# The minimum direct gap, electron affinity and ionisation energy of films that contain sodium

In the table I have put together the minimum direct gap, electron affinity and ionisation energy of 10 films that contain sodium. I calculated every value myself in VASP at the HSEsol level. The crystal structures used here had already been relaxed with PBE.

| crystal | crystal structure | film | minimum direct gap (eV) | electron affinity (eV) | ionisation energy (eV) |
|---|---|---|---|---|---|
| CsNaF2(11-20) | R-3m | 3.8 Å | 6.314 | 0.90 | 7.208 |
| NaYbS2(11-20) | R-3m | 3.9 Å | 4.007 | 2.48 | 6.487 |
| NaAuTe(11-20) | P6_3/mmc | 7.1 Å | 2.235 | 3.44 | 5.676 |
| NaCuO2(010) | C2/m | 8.3 Å | 1.534 | 3.42 | 4.860 |
| Na4MgTe2Cl2(100) | I4/mmm | 8.8 Å | 2.300 | 2.90 | 4.812 |
| NaLaO2(110) | I4_1/amd | 10.2 Å | 3.116 | 1.44 | 4.509 |
| NaAgO(110) | half-Heusler | 8.1 Å | 1.053 | 3.17 | 4.223 |
| Na2ZnSnSb2(100) | – | 9 Å, Sn at the surface | 0.860 | 3.28 | 4.056 |
| Na2MgZnSb2(100) | – | 9 Å, Mg at the surface | 0.875 | 2.98 | 3.857 |
| Na2ZnHgSb2(100) | – | 9 Å, Hg at the surface | 0.229 | 3.47 | 3.697 |

As far as I can see, the minimum direct gap tends to be larger where the ionisation energy is higher, with some exceptions. An example that breaks the pattern is NaAuTe(11-20) compared with NaLaO2(110). Its ionisation energy (5.676 eV) is higher than that of NaLaO2(110) (4.509 eV), and still its minimum direct gap (2.235 eV) is smaller than the 3.116 eV of NaLaO2(110). At the top of the range for minimum direct gap is CsNaF2(11-20) with 6.314 eV, and at the bottom is Na2ZnHgSb2(100) with 0.229 eV. The 3 crystals that contain zinc have a mean minimum direct gap of 0.655 eV, while the others have a mean of 2.937 eV.